# Computed ionisation energy, band gap and electron affinity across films with (001) faces

For this screening we calculated the ionisation energy, band gap and electron affinity of 9 films with (001) faces using PBE as implemented in CP2K 2026.2, and the results are collected in the table. All calculations start from structures relaxed earlier with PBEsol.

| crystal | crystal structure | film | ionisation energy (eV) | band gap (eV) | electron affinity (eV) |
|---|---|---|---|---|---|
| SnS2(001) | Fd-3m | 7.8 Å | 6.029 | 1.0 | 4.99 |
| Ag2CO3(001) | P2_1/m | 9.8 Å | 6.185 | 1.2 | 5.00 |
| InSb(001) | Pa-3 | 4.0 Å | 5.074 | 1.4 | 3.70 |
| Si(001) | diamond | 9.5 Å, H-capped | 5.081 | 1.4 | 3.66 |
| TiO2(001) | I4_1/amd | 7.2 Å | 6.235 | 1.5 | 4.70 |
| Na2S(001) | Pnma | 4.2 Å | 3.059 | 1.7 | 1.37 |
| PbI2(001) | rutile | 4.7 Å | 6.114 | 2.5 | 3.58 |
| HfTiO4(001) | C2/m | 7.2 Å | 7.128 | 3.1 | 4.07 |
| GaCl2(001) | Pnna | 9.5 Å | 6.915 | 3.8 | 3.11 |

On the whole, the band gap and the electron affinity run against each other: where the band gap is larger, the electron affinity tends to be smaller. An exception to this trend shows up with HfTiO4(001) and Si(001). Although HfTiO4(001) has the larger band gap of the two (3.1 eV against 1.4 eV), its electron affinity is larger, at 4.07 eV against 3.66 eV. The band gap spans from 1.0 eV for SnS2(001) up to 3.8 eV for GaCl2(001).